## Band gaps of crystals of space group Cm, calculated

Calculated values of band gaps follow for 10 crystals of space group Cm. Method: PW91. Program: GPAW. Structures were not relaxed in these runs. They had been relaxed earlier with PBE. Mean atomic mass comes from the chemical formula, not from the calculations.

| crystal | mean atomic mass (u) | band gap (eV) |
|---|---|---|
| NiAuPdPt | 139 | 0.0 |
| Ga2Ni3Sn2 | 79 | 0.0 |
| AlGa2InAs4 | 73 | 0.0 |
| AlGa4InSb6 | 96 | 0.0 |
| Al5Cu3AgAu | 63 | 0.0 |
| Cd5Te3Se2 | 110 | 0.4 |
| Zn2Cd2HgS5 | 72 | 0.9 |
| ZnCd3S4 | 66 | 1.2 |
| Al3Ga2InN6 | 35 | 2.0 |
| LuGa3O6 | 48 | 2.1 |

In most cases, a larger band gap goes with a lower mean atomic mass. Cd5Te3Se2 and AlGa2InAs4 do not fit. With 0.4 eV against 0.0 eV, Cd5Te3Se2 has the larger band gap. Its mean atomic mass, 110 u, is nonetheless higher than that of AlGa2InAs4, 73 u.

Not every crystal here is known to be possible to make. Some exist only on paper. Calculations of this kind do not settle that.